Calculated ionisation energy, electron affinity and band gap for films that contain arsenic

I calculated the ionisation energy, electron affinity and band gap of 10 films that contain arsenic with HSE06+D3(BJ), using VASP, and collected the results in the following table. The crystal structures used here had been relaxed beforehand with r2SCAN.

```
crystal            crystal structure    film  ionisation energy (eV)  electron affinity (eV)  band gap (eV)
BaAgAs(11-20)               P6_3/mmc  11.4 Å                    3.76                    3.13           0.62
GaIn2SbAs2(010)                 Imm2   6.4 Å                    4.86                    4.08           0.78
Al2InSb2As(010)                   Cm   6.6 Å                    5.33                    4.52           0.82
CdSnAs2(110)                   I-42d   6.5 Å                    5.37                    4.49           0.88
AlIn2SbAs2(100)                 Imm2   6.5 Å                    5.27                    4.37           0.90
Ga3Sb2As(010)                   Imm2  19.0 Å                    4.92                    3.94           0.98
CdGeAs2(110)                   I-42d   8.4 Å                    5.38                    4.15           1.24
Ga4Sb3As(010)                     Cm   4.3 Å                    5.33                    3.64           1.69
Ga2InSbAs2(11-20)               P3m1   4.3 Å                    5.52                    3.45           2.07
InAs(10-10)                 wurtzite   3.7 Å                    5.47                    3.38           2.09
```

At the top end, the band gap of InAs(10-10) was 2.09 eV. At the bottom end was BaAgAs(11-20), with a band gap of 0.62 eV. I found that a higher ionisation energy usually went together with a larger band gap. An exception to this was Al2InSb2As(010): its ionisation energy (5.33 eV) was higher than that of Ga3Sb2As(010) (4.92 eV), but its band gap (0.82 eV) was smaller than that of Ga3Sb2As(010) (0.98 eV). CdSnAs2(110) (5.37 eV) and Ga4Sb3As(010) (5.33 eV) were nearly matched in ionisation energy, but not in band gap, where CdSnAs2(110) had 0.88 eV and Ga4Sb3As(010) had 1.69 eV.